### Minimum direct gaps across a set of crystals of the CdI2 type

Using VASP 6.6.1 with HSE06, I calculated the minimum direct gaps of 8 crystals of the CdI2 type, as listed below. I used structures that had been relaxed beforehand with r2SCAN+D3(BJ). The mean atomic mass was derived from the formula rather than from the runs.

```
crystal	minimum direct gap (eV)	mean atomic mass (u)
PtS2	1.6	86.40
ZrSe2	1.8	83.06
SnSe2	1.9	92.22
HfSe2	2.2	112.14
ZrS2	2.4	51.78
SnS2	2.8	60.94
HfS2	2.8	80.87
SnO2	3.6	50.24
```

The minimum direct gap ranged from 1.6 eV for PtS2 up to 3.6 eV for SnO2. There was a general tendency for a larger minimum direct gap to go with a lower mean atomic mass. One exception was HfSe2: its minimum direct gap was larger than that of PtS2 (2.2 eV against 1.6 eV), yet its mean atomic mass was higher (112.14 u against 86.40 u). The 3 crystals that contain selenium had a mean minimum direct gap of 2.0 eV, against 2.6 eV for the rest. Down one group, the minimum direct gap decreased at each step, as the series SnO2 3.6 eV, SnS2 2.8 eV, SnSe2 1.9 eV showed.